Gap between filled and empty levels and maximum atomic spin moment in point defects in crystals that contain nitrogen

Calculations with r2SCAN in GPAW provide the gap between filled and empty levels and maximum atomic spin moment of the 7 point defects in crystals that contain nitrogen compiled below.

\begin{tabular}{lrrrr}
\hline
crystal & crystal structure & defect & gap between filled and empty levels (eV) & max. spin moment of an atom (μB) \\
\hline
H4NF & P6\_3mc & C-doped, cell of 36 atoms & 3.01 & 0.271 \\
Ge2SiN4 & I-42d & V-doped, cell of 28 atoms & 0.88 & 0.944 \\
Al6P5N & P31m & N interstitial, cell of 37 atoms & 0.86 & 0.249 \\
Ge2SnN4 & Cc & 12.5\% Fe & 0.26 & 3.668 \\
Si3N4 & P31c & S-doped, cell of 28 atoms & 0.00 & 0.086 \\
ZnN2O6 & Pa-3 & Zn vacancy, cell of 35 atoms & 0.00 & 0.085 \\
InAlN2 & P3m1 & 5.56\% C & 0.00 & 0.166 \\
\hline
\end{tabular}

In most cases, the gap between filled and empty levels is larger where the maximum atomic spin moment is larger. Ge2SnN4 with 12.5% Fe and C-doped H4NF depart from this tendency. Ge2SnN4 with 12.5% Fe has the larger maximum atomic spin moment (3.668 μB against 0.271 μB), yet its gap between filled and empty levels (0.26 eV) is smaller than that of C-doped H4NF (3.01 eV).